Density of states near the Fermi level, density and volume per atom across crystals that contain molybdenum

Below are 9 crystals that contain molybdenum with their density of states near the Fermi level, density and volume per atom, calculated with r2SCAN using VASP.

| crystal | DOS within 0.2 eV of the Fermi level (states/eV per atom) | density (g/cm³) | volume per atom (Å³) |
|---|---|---|---|
| ZrMoS4 (Cmmm) | 0.765 | 4.16 | 20.991 |
| TaMoC2 (P-6m2) | 0.498 | 11.43 | 10.933 |
| TaWMo2C4 (P3m1) | 0.327 | 11.76 | 10.670 |
| WMo3 (R-3m) | 0.519 | 12.42 | 15.765 |
| WMoSiN (Pmm2) | 0.381 | 10.43 | 12.813 |
| W3Mo5 (C2) | 0.510 | 13.55 | 15.801 |
| W5Mo (Cmmm) | 0.431 | 17.64 | 15.926 |
| HfTiMo2N4 (Pmm2) | 0.226 | 9.64 | 10.208 |
| K2HfMoO6 (P4/mmm) | 0.105 | 5.72 | 13.020 |

The density of states near the Fermi level mostly goes up with the volume per atom. Compare W5Mo and WMo3. The volume per atom is 15.926 Å³ for W5Mo and 15.765 Å³ for WMo3, so W5Mo has the larger volume per atom. Still, its density of states near the Fermi level of 0.431 states/eV per atom is lower than the 0.519 states/eV per atom of WMo3. Of all entries, ZrMoS4 has the largest volume per atom (20.991 Å³) and HfTiMo2N4 the smallest volume per atom (10.208 Å³).